Table of elastic constant C44 and elastic constant C11 for crystals of space group P-3m1 that contain sulfur

We consider 9 crystals of space group P-3m1 that contain sulfur. For each of them, elastic constant C44 and elastic constant C11 were calculated with PBE+D3(BJ), using GPAW.

| crystal | C44 (GPa) | C11 (GPa) |
|---|---|---|
| HfTiS4 | 15.7 | 147.8 |
| ZrSeS | 14.1 | 119.0 |
| Hf2Se3S | 13.6 | 125.9 |
| Sb2S3 | 11.5 | 90.7 |
| In2S3 | 10.6 | 111.8 |
| GaInS2 | 10.1 | 88.9 |
| In2SeS | 9.9 | 69.1 |
| Al2S3 | 8.6 | 166.3 |
| Ga2S3 | 7.2 | 153.0 |

Plotting the elastic constant C11 against the elastic constant C44 would give a scattered picture. In this table the two show no clear connection. Take Al2S3 8.6 GPa, Ga2S3 7.2 GPa, In2S3 10.6 GPa. From one member to the next, a single element is replaced by the one below it in its group. The elastic constant C44 rises at some steps and falls at others.